# Crystals of space group Imm2: band gap and density

We calculated the band gap and density of 8 crystals of space group Imm2. The method was PBEsol. The program was the unnamed code. The results are collected in the table below.

| crystal | band gap (eV) | density (g/cm³) |
|---|---|---|
| AlIn2P3 | 1.29 | 4.1 |
| AlIn2As3 | 0.30 | 5.1 |
| AlIn2Sb3 | 0.21 | 5.3 |
| Si3Sn3N8 | 1.48 | 6.1 |
| ZrVMoN3 | 0.00 | 7.5 |
| ZrCrMoN3 | 0.00 | 7.7 |
| TaWMo2Si4Ge4 | 0.00 | 9.3 |
| W7MoN8 | 0.00 | 15.6 |

The density is highest for W7MoN8. Its value is 15.6 g/cm³. The density is lowest for AlIn2P3. Its value is 4.1 g/cm³. Now compare the density with the band gap. Crystals with a higher density mostly have a smaller band gap. This is a tendency, not a strict rule. Take Si3Sn3N8 and AlIn2As3 as a counterexample. Their density values are 6.1 g/cm³ and 5.1 g/cm³. Their band gap values are 1.48 eV and 0.30 eV. So Si3Sn3N8 has the higher density, but its band gap is larger.